For 13 crystals of space group P31m that contain phosphorus the lattice parameter a, formation energy and density were computed with PET-OMat-S+D3(BJ), using UPET, and the results are listed below. The mean atomic mass in the table is not a calculated result. It follows directly from the formula.

```
crystal         a (Å)  formation energy (eV/atom)  mean atomic mass (u)  density (g/cm³)
B6Sb5P         6.2228                       0.268                  58.7             5.88
Al3Tl3Sb2AsP3  7.3594                      -0.011                  92.1             5.65
Al3Tl3SbAs2P3  7.2508                      -0.052                  88.2             5.64
Ga3In3Sb5P     7.6078                      -0.077                  99.5             5.48
GaIn2B3P3N3    5.7089                      -0.312                  38.9             4.95
Ga3In3SbP5     7.0575                      -0.227                  69.2             4.77
Al3In3Sb2As3P  7.3406                      -0.196                  77.1             4.73
Al3Ga3Sb3As2P  7.1557                      -0.203                  69.7             4.59
Al3In3SbAs3P2  7.1894                      -0.246                  69.5             4.53
Zn6P3Br2Cl     6.8802                      -0.439                  56.7             4.09
Zn6P3BrCl2     6.8666                      -0.460                  53.0             3.89
B6SbP5         5.6290                      -0.266                  28.5             3.84
Al2GaB3P3N3    5.4823                      -0.715                  24.3             3.51
```

On the whole, the mean atomic mass rises along with the lattice parameter a: where the lattice parameter a is larger, the mean atomic mass is usually higher too. An example that does not fit is Al3In3Sb2As3P against Al3Tl3SbAs2P3: 7.3406 Å against 7.2508 Å in lattice parameter a, but 77.1 u against 88.2 u in mean atomic mass, so the mean atomic mass of Al3In3Sb2As3P is lower. These calculations do not show which of the crystals can be made in practice, and some are known only on paper.